The mean nearest-neighbour distance, band gap and density of states near the Fermi level of crystals that contain lithium

Using LDA in VASP 6.6.1, we obtain the mean nearest-neighbour distance, band gap and density of states near the Fermi level of 10 crystals that contain lithium. The table below lists the results.

| crystal | structure | mean nearest-neighbour distance (Å) | band gap (eV) | DOS within 0.2 eV of the Fermi level (states/eV per atom) |
|---|---|---|---|---|
| LiMg7 | P-6m2 | 3.0745 | 0.000 | 0.38 |
| LiScAuSn | F-43m | 2.8382 | 0.000 | 0.54 |
| LiHg3 | P6_3/mmc | 2.9159 | 0.000 | 0.28 |
| LiBTe2 | P3m1 | 2.3045 | 0.000 | 0.34 |
| LiAu8 | I4/mmm | 2.7950 | 0.000 | 0.27 |
| LiZnAuSn | F-43m | 2.7875 | 0.000 | 0.23 |
| LiFeS2 | P-3m1 | 2.3143 | 0.000 | 0.89 |
| Li5InTl | R3m | 2.7414 | 0.000 | 0.33 |
| Li2InAg | F-43m | 2.7644 | 0.000 | 0.31 |
| Li2AlPd | F-43m | 2.5880 | 0.000 | 0.36 |

In this table, the mean nearest-neighbour distance does not follow the density of states near the Fermi level in any clear way. The mean nearest-neighbour distance ranges from 2.3045 Å for LiBTe2 to 3.0745 Å for LiMg7.